### Crystals that contain gold: density of states near the Fermi level, volume per atom, density and Fermi velocity

Listed below are the density of states near the Fermi level, volume per atom, density and Fermi velocity of 13 crystals that contain gold. All values were obtained from revPBE calculations in SIESTA 5.4.2.

```
crystal               DOS within 0.2 eV of the Fermi level (states/eV per atom)  volume per atom (Å³)  density (g/cm³)  mean Fermi velocity (×10⁵ m/s)
Al2Au (antifluorite)                                                       0.30                  19.0             7.32                           11.22
Ni2AuGe (Heusler)                                                          0.70                  13.8            11.68                            4.97
Li3Au (Cu3Au type)                                                         0.34                  16.0             5.65                            6.86
Ni2AuSn (Heusler)                                                          0.59                  15.0            12.00                            6.03
Hf2Au (I4/mmm)                                                             0.36                  20.8            14.77                            4.91
Ni2AuPb (Heusler)                                                          0.78                  15.8            13.67                            4.66
Ni2AuSb (Heusler)                                                          0.64                  15.2            11.90                            4.88
Ni2AuBi (Heusler)                                                          0.62                  16.2            13.45                            4.59
Mg2NiAu (P4/mmm)                                                           0.45                  16.6             7.60                            6.68
AuPd3 (Cu3Au type)                                                         1.27                  16.3            13.13                            2.81
ScAu2 (I4/mmm)                                                             0.37                  18.9            12.85                            5.69
AuBiTeSe (R3m)                                                             0.28                  27.6             9.20                            6.37
Ag2Au (CdI2 type)                                                          0.28                  18.6            12.31                           13.06
```

With some exceptions, the crystals with a higher Fermi velocity are those with a lower density. Although the Fermi velocity of Ag2Au (13.06 ×10⁵ m/s) is higher than that of AuBiTeSe (6.37 ×10⁵ m/s), the density of Ag2Au (12.31 g/cm³) is higher than that of AuBiTeSe (9.20 g/cm³). Descending the group in the series Ni2AuGe 11.68 g/cm³, Ni2AuSn 12.00 g/cm³, Ni2AuPb 13.67 g/cm³ raises the density at every step. With revPBE, volumes are typically somewhat too large and densities correspondingly somewhat too low.